The table lists the mean nearest-neighbour distance and formation energy of 8 crystals of space group P-6m2, calculated with PET-OMat-S in UPET 0.3.1.

| crystal | mean nearest-neighbour distance (Å) | formation energy (eV/atom) |
|---|---|---|
| Hf6GaSn | 3.0709 | −0.21 |
| Y2MgTe4 | 2.8911 | −1.03 |
| CuAgSn2 | 2.6948 | 0.01 |
| Mn2CoCuSn2 | 2.5884 | 0.04 |
| Al6NiAg | 2.5225 | −0.03 |
| ZnCo6P4 | 2.2670 | −0.54 |
| HfTa5N6 | 2.2153 | −1.21 |
| CrRuCN | 2.0534 | 0.19 |

Within this table, the mean nearest-neighbour distance cannot be inferred from the formation energy. The two show no clear trend. With 0.19 eV/atom, the formation energy of CrRuCN is the highest in the set. With −1.21 eV/atom, that of HfTa5N6 is the lowest. The 3 crystals that contain tin have a mean formation energy of −0.05 eV/atom, compared with −0.52 eV/atom for the others.